I ran PBEsol+D3 calculations in SIESTA for 6 films with (10-10) faces, and the table collects the resulting minimum direct gap and electron affinity.

```
crystal	crystal structure	film	minimum direct gap (eV)	electron affinity (eV)
InN(10-10)	wurtzite	9.3 Å	0.47	4.7
ZnTe(10-10)	–	7 Å, Te at the surface	1.94	3.3
InAs(10-10)	wurtzite	14.9 Å	0.52	4.3
SiC(10-10)	wurtzite	8.0 Å, H-capped	3.05	2.1
Zn2TeSe(10-10)	–	7 Å, Se at the surface	2.15	3.6
HgTe(10-10)	wurtzite	12.0 Å	0.91	4.1
```

The minimum direct gap and the electron affinity largely move against each other: the larger the one, the smaller the other, as a rule. The tendency does not hold for Zn2TeSe(10-10) compared with ZnTe(10-10). Although the minimum direct gap of Zn2TeSe(10-10) is larger (2.15 eV against 1.94 eV), its electron affinity, 3.6 eV, is larger than the 3.3 eV of ZnTe(10-10). The largest minimum direct gap in the table belongs to SiC(10-10), at 3.05 eV, and the smallest to InN(10-10), at 0.47 eV.